Crystals that contain gallium: Young's modulus, volume per atom and Debye temperature

For 8 crystals that contain gallium, the Young's modulus, volume per atom and Debye temperature were calculated with PBE in VASP 6.6.1 and are given below.

```
crystal            Young's modulus (GPa)  volume per atom (Å³)  elastic Debye temperature (K)
GaInSbP (Pmm2)                        72                28.106                         261.37
Al2Ga2SbAs2P (Cm)                     95                24.471                         342.02
Ga3InN4 (Pm-3m)                      288                10.747                         594.69
Ga4TeSeS2 (Pm)                        40                27.124                         210.56
Al2Ga2Sb2AsP (Pm)                     83                26.067                         307.79
Ga4SbAsP2 (Pmm2)                     101                23.639                         339.35
Ga2InAs2P (Imm2)                      92                24.544                         312.55
GaAs (rock salt)                      59                19.625                         234.86
```

Ga3InN4 marks the upper end of the Debye temperature range with 594.69 K, and Ga4TeSeS2 the lower end with 210.56 K. Where the Debye temperature is higher, the Young's modulus is usually higher too. Al2Ga2SbAs2P has a higher Debye temperature than Ga4SbAsP2, 342.02 K against 339.35 K, but a lower Young's modulus, 95 GPa against 101 GPa. This runs against the trend. Averaged over the 3 crystals that contain indium, the Debye temperature is 389.54 K, against 286.92 K for the rest.